I calculated the Fermi velocity, lattice parameter a and bulk modulus of 8 crystals of space group P4/mmm that contain carbon with r2SCAN, using the unnamed code, and the values are collected below.

```
crystal  mean Fermi velocity (×10⁵ m/s)   a (Å)  bulk modulus (GPa)
HfNbCN                             8.00  3.1763               291.6
ZrHfAsC                            7.77  3.6022               166.5
Ta2SiC                             7.25  3.4023               222.7
TiMoC2                             6.45  3.0697               311.4
HfTiCO                             6.36  3.1195               251.3
Nb2SiC                             6.08  3.4148               204.6
W2SiC                              5.49  3.3165               258.0
V2SiC                              3.91  3.2015               197.8
```

The bulk modulus and the Fermi velocity do not appear to be related in any clear way here. Split by whether they contain hafnium, the crystals give mean Fermi velocities of 7.38 ×10⁵ m/s (the 3 that do) and 5.84 ×10⁵ m/s (the rest).